Maximum shift of a host atom and outward shift of the neighbours for a set of point defects in crystals that contain niobium

The maximum shift of a host atom and outward shift of the neighbours were calculated for 9 point defects in crystals that contain niobium. The method is r2SCAN+D3(BJ). The program is the unnamed code.

| crystal | crystal structure | defect | max. shift of a host atom (Å) | mean outward shift of neighbours (Å) |
|---|---|---|---|---|
| NbMoN2 | P-6m2 | Mo-on-Nb antisite, cell of 48 atoms | 0.026 | −0.026 |
| NbCuPd6 | P4/mmm | Pd-on-Cu antisite, cell of 32 atoms | 0.028 | 0.023 |
| TiNbAl2Ru4 | R-3m | Ti vacancy, cell of 31 atoms | 0.035 | −0.034 |
| NbW3Se8 | Pmm2 | Nb-on-W antisite (site 1 of 3), cell of 24 atoms | 0.082 | 0.038 |
| Nb3Mo13 | Pm-3m | Mo vacancy (site 4 of 4), cell of 31 atoms | 0.087 | −0.036 |
| Nb2WCN2 | P3m1 | Nb vacancy (next to 3 C and 3 N), cell of 23 atoms | 0.124 | 0.060 |
| NbW3S8 | Pmm2 | S vacancy (site 3 of 4), cell of 23 atoms | 0.140 | −0.087 |
| Nb2Sn2SeS7 | P3m1 | Nb vacancy (next to 3 S and 3 Se), cell of 35 atoms | 0.544 | 0.201 |
| NbSeS | Pm | Nb vacancy (next to 4 S and 2 Se), cell of 35 atoms | 0.685 | −0.008 |

Knowing the outward shift of the neighbours does not help to predict the maximum shift of a host atom in this set. The largest value of the outward shift of the neighbours is 0.201 Å, for the Nb vacancy in Nb2Sn2SeS7. The smallest is −0.087 Å, for the S vacancy in NbW3S8. The 3 crystals that contain selenium have a mean outward shift of the neighbours of 0.077 Å. The others have a mean of −0.017 Å.